# Summary of calculated density and volume per atom in crystals of three elements

Here we summarize Stillinger-Weber calculations in LAMMPS of the density and volume per atom for 11 crystals of three elements. Note that the mean atomic mass comes from the formula alone, not from the calculations.

\begin{tabular}{lrrrr}
\hline
crystal & structure & density (g/cm³) & volume per atom (Å³) & mean atomic mass (u) \\
\hline
Cd2HgSe3 & I-4m2 & 6.585 & 27.8 & 110 \\
Cd4Te3S & Cm & 5.694 & 31.5 & 108 \\
Cd4Te3Se & Cm & 5.852 & 32.3 & 114 \\
Cd4Se3S & Pm & 5.535 & 26.9 & 90 \\
Cd4Se3S & P-4m2 & 5.535 & 26.9 & 90 \\
CdHgS2 & Pna2\_1 & 6.267 & 25.0 & 94 \\
Cd2SeS & I2\_12\_12\_1 & 5.316 & 26.2 & 84 \\
ZnHg3S4 & P-43m & 6.949 & 23.8 & 99 \\
ZnCdSe2 & Cm & 5.552 & 25.1 & 84 \\
ZnHgS2 & Pmc2\_1 & 6.143 & 22.3 & 83 \\
Cd5Te3Se2 & R3m & 5.838 & 31.4 & 110 \\
\hline
\end{tabular}

The volume per atom spans from 22.3 Å³ for ZnHgS2 to 32.3 Å³ for Cd4Te3Se. As a rule, the mean atomic mass is higher where the volume per atom is larger, with some exceptions. One exception is Cd2SeS, with a volume per atom of 26.2 Å³ and a mean atomic mass of 84 u, compared with ZnHg3S4, with a volume per atom of 23.8 Å³ and a mean atomic mass of 99 u. Its volume per atom is larger, but its mean atomic mass is lower. If we split the table, the 3 crystals that contain tellurium come to a mean volume per atom of 31.7 Å³, compared with 25.5 Å³ for the remaining ones.